The table lists the density and volume per atom of 10 crystals of space group F-43m. All values were calculated with PBE in VASP.

```
crystal,density (g/cm³),volume per atom (Å³)
LiTmH4,6.0,8.28
Pr2B,3.9,42.06
WTe4,7.0,33.06
RbLiAlH4,1.6,18.06
Na2HgH4,4.5,13.07
NaOs2H6,8.1,9.34
Lu4ZrO,8.3,27.01
Ba2TiO4,4.1,22.16
ZrBeF4,4.5,10.88
CuMoH6,4.6,7.44
```

The density and the volume per atom show no clear relation in this table. Rule used here: density = mean atomic mass / volume per atom. Units are u and Å³. The factor 1.6605 converts the result to g/cm³. Of all entries, Lu4ZrO shows the highest density, 8.3 g/cm³. At the other end is RbLiAlH4, with 1.6 g/cm³.